Table of bulk modulus, Poisson's ratio, shear modulus and longitudinal speed of sound for elemental crystals

This table gives the bulk modulus, Poisson's ratio, shear modulus and longitudinal speed of sound of 10 elemental crystals. All values were calculated with EAM using LAMMPS.

| crystal | structure | bulk modulus (GPa) | Poisson's ratio | shear modulus (GPa) | longitudinal speed of sound (km/s) |
|---|---|---|---|---|---|
| Mg | C2/m | 37.18 | 0.29 | 18.62 | 5.912 |
| Zr | fcc | 90.52 | 0.36 | 27.69 | 4.424 |
| W | Pm-3n | 175.39 | 0.31 | 77.02 | 3.727 |
| Ni | I4/mmm | 179.56 | 0.29 | 85.75 | 5.733 |
| Ta | bcc | 192.43 | 0.34 | 68.18 | 4.121 |
| Mo | bcc | 261.18 | 0.30 | 123.67 | 6.465 |
| Pt | R-3m | 277.64 | 0.44 | 32.77 | 3.866 |
| W | bcc | 308.08 | 0.28 | 158.51 | 5.193 |
| Ru | fcc | 326.21 | 0.24 | 208.88 | 7.181 |
| Re | hcp | 382.24 | 0.31 | 168.90 | 5.375 |

- Pt has the highest Poisson's ratio in the table, at 0.44, while the lowest Poisson's ratio, 0.24, belongs to Ru.
- Crystals with a higher longitudinal speed of sound tend to have a lower Poisson's ratio, although the trend is not without exceptions.
- For Mo and W (bcc), the trend is reversed: Mo has the higher longitudinal speed of sound of the two (6.465 km/s and 5.193 km/s), but the Poisson's ratio of Mo (0.30) is higher than that of W (bcc) (0.28).
- A similar departure occurs for Zr relative to W (Pm-3n): the longitudinal speed of sound is higher for Zr (4.424 km/s versus 3.727 km/s), but the Poisson's ratio is higher for Zr (0.36 versus 0.31).